**Table of effective hole mass and mean nearest-neighbour distance for crystals of three elements**

Listed are 12 crystals of three elements with their effective hole mass and mean nearest-neighbour distance, all calculated with LDA as implemented in CP2K.

```
crystal	structure	hole mass (mₑ)	mean nearest-neighbour distance (Å)
Sc3GaN4	P-43m	2.26	2.02
ZnSn3O4	P4mm	0.87	2.12
Si7SnC8	Cm	0.72	1.88
ScSbTe3	P3m1	0.68	2.82
LaSF	P4/nmm	0.60	2.65
Sn4SeS7	Cm	0.55	2.56
Mg3ZnSe4	R-3m	0.54	2.68
Ga3AlN4	Cm	0.51	1.91
Al2SbAs	Pmn2_1	0.34	2.49
GaAlP2	Cm	0.33	2.34
Al2GaP3	I-4m2	0.29	2.35
Al4GaAs5	R3m	0.20	2.44
```

Sc3GaN4 has the largest effective hole mass in the table (2.26 mₑ), and Al4GaAs5 has the smallest effective hole mass (0.20 mₑ). The table gives no sign of a systematic relation between mean nearest-neighbour distance and effective hole mass. Averaged over the 5 crystals that contain aluminium, the effective hole mass is 0.33 mₑ, compared with 0.89 mₑ for the rest.